Computed lattice parameters a across crystals of the Cu3Au type

For 10 crystals of the Cu3Au type we calculated the lattice parameters a with PBE in VASP 6.6.1, and the results are in the table below. The mean atomic mass column is taken from the formula rather than from the calculations.

| crystal | mean atomic mass (u) | a (Å) |
|---|---|---|
| Cs3Cu | 116 | 6.45 |
| Rb3Al | 71 | 6.09 |
| Ca3Tc | 54 | 4.78 |
| ZnSb3 | 108 | 4.67 |
| NaHf3 | 140 | 4.49 |
| MgSe3 | 65 | 4.40 |
| NdP3 | 59 | 4.22 |
| EuBe3 | 45 | 4.04 |
| Co3F | 49 | 3.60 |
| AgO3 | 39 | 3.44 |

The lattice parameter a ranges from 3.44 Å for AgO3 up to 6.45 Å for Cs3Cu. On the whole, the mean atomic mass and the lattice parameter a go up together: a higher mean atomic mass tends to come with a larger lattice parameter a. NaHf3 and Rb3Al go the other way. Although the mean atomic mass of NaHf3 (140 u) is higher than that of Rb3Al (71 u), the lattice parameter a of NaHf3 (4.49 Å) is smaller than that of Rb3Al (6.09 Å).